**Table of maximum gap near the Fermi level and maximum atomic spin moment for point defects in crystals that contain tantalum**

The table lists the maximum gap near the Fermi level and maximum atomic spin moment of 9 point defects in crystals that contain tantalum, calculated with r2SCAN+D3(BJ) in the unnamed plane-wave code.

```
crystal,crystal structure,defect,max. gap near the Fermi level (eV),max. spin moment of an atom (μB)
LiTaO3,R3c,7.14% Te,2.60,0.2
MgTa2O6,Pmn2_1,"N-doped, cell of 36 atoms",1.48,0.6
Ba3SrTa2O9,P6_3/m,"Cl-doped, cell of 30 atoms",3.41,0.2
Ba2LaTaO6,R-3,"Ba vacancy, cell of 29 atoms",4.09,0.3
K3TaO8,I-42m,"Hf-doped, cell of 48 atoms",3.77,0.1
Ta2O5,C2/c,12.5% Ir,1.59,0.9
YTaO4,C2/c,"Mo-doped, cell of 24 atoms",2.38,0.5
ScTaO4,P2/c,12.5% Hf,4.56,0.2
Ba3MgTaNbO9,P3m1,"Ba vacancy (site 1 of 3), cell of 29 atoms",3.25,0.4
```

The maximum atomic spin moment mostly falls as the maximum gap near the Fermi level rises across the table. Compared with LiTaO3 with 7.14% Te, the Ba vacancy in Ba2LaTaO6 has the larger maximum gap near the Fermi level (4.09 eV against 2.60 eV) and still the larger maximum atomic spin moment (0.3 μB against 0.2 μB). At 0.9 μB, the maximum atomic spin moment of Ta2O5 with 12.5% Ir is the largest in the table. That of Hf-doped K3TaO8, at 0.1 μB, is the smallest.